**Overview of maximum zone-centre phonon frequency without LO shift, Poisson's ratio, bulk modulus and density in crystals that contain silicon**

For 10 crystals that contain silicon, the table gives the maximum zone-centre phonon frequency without LO shift, Poisson's ratio, bulk modulus and density calculated with rigid-ion Morse in LAMMPS.

| crystal | structure | max. phonon at Γ, no LO shift (cm⁻¹) | Poisson's ratio | bulk modulus (GPa) | density (g/cm³) |
|---|---|---|---|---|---|
| Mn2SiO4 | spinel | 858 | 0.2732 | 151.02 | 4.537 |
| Zn2SiSnO6 | P2_1/c | 860 | 0.2850 | 196.92 | 6.396 |
| Mg4SiGeO8 | P3m1 | 887 | 0.3044 | 109.60 | 3.484 |
| Zn2SiO4 | Pbam | 902 | 0.3009 | 201.32 | 5.763 |
| Mg3NiSi2O8 | Pmc2_1 | 913 | 0.2866 | 126.05 | 3.566 |
| ZnSiO3 | R-3 | 922 | 0.3211 | 199.25 | 5.180 |
| ZnSiO3 | R3c | 936 | 0.3257 | 189.60 | 5.307 |
| SnSiO4 | Pnc2 | 957 | 0.2472 | 175.35 | 5.543 |
| SiGe2SnO8 | Cmmm | 969 | 0.2630 | 264.99 | 5.966 |
| SnSiO4 | P6_3mc | 1031 | 0.3881 | 97.53 | 2.589 |

Maximum zone-centre phonon frequency without LO shift ranges from 858 cm⁻¹ for Mn2SiO4 to 1031 cm⁻¹ for SnSiO4 (P6_3mc). There is no clear link between maximum zone-centre phonon frequency without LO shift and Poisson's ratio among these crystals. Maximum zone-centre phonon frequency without LO shift averages 954 cm⁻¹ among the 4 crystals that contain tin and 903 cm⁻¹ among the others.